## Crystals that contain silver: calculated density and volume per atom

Here we compare 10 crystals that contain silver in terms of their density and volume per atom. The values were computed with MS2, using VASP. It should be kept in mind that the mean atomic mass follows from the formula alone and is not a computed result.

```
crystal             density (g/cm³)  mean atomic mass (u)  volume per atom (Å³)
AgPt (P4/mmm)                  16.0                151.48                  15.7
AgBiTe2 (P4/mmm)                8.3                143.01                  28.6
Ag3Au (Cu3Au type)             12.9                130.15                  16.8
TaAg3 (Cu3Au type)             12.2                126.14                  17.2
AgSn2 (fluorite)                7.8                115.10                  24.6
SrAg5 (P6/mmm)                  8.2                104.50                  21.2
Co2AgIr (P4/mmm)               12.9                104.49                  13.4
Ag2O (Pn-3m)                    7.3                 77.25                  17.6
Ca3Ag3AsP2 (P-6)                5.3                 64.52                  20.3
AgF (rock salt)                 7.1                 63.43                  14.8
```

The density is highest for AgPt (16.0 g/cm³) and lowest for Ca3Ag3AsP2 (5.3 g/cm³). There is a general tendency for the density to be higher where the mean atomic mass is higher. One exception is AgBiTe2: its mean atomic mass of 143.01 u is higher than that of Co2AgIr (104.49 u), but its density, 8.3 g/cm³, is lower than the 12.9 g/cm³ of Co2AgIr. The volume per atom explains the result. It is 28.6 Å³ for AgBiTe2 and 13.4 Å³ for Co2AgIr, and this difference more than makes up for the heavier atoms of AgBiTe2, so AgBiTe2 has the lower density. SrAg5 and Co2AgIr have almost equal mean atomic mass, 104.50 u and 104.49 u, yet their density is quite different: 8.2 g/cm³ for the first and 12.9 g/cm³ for the second.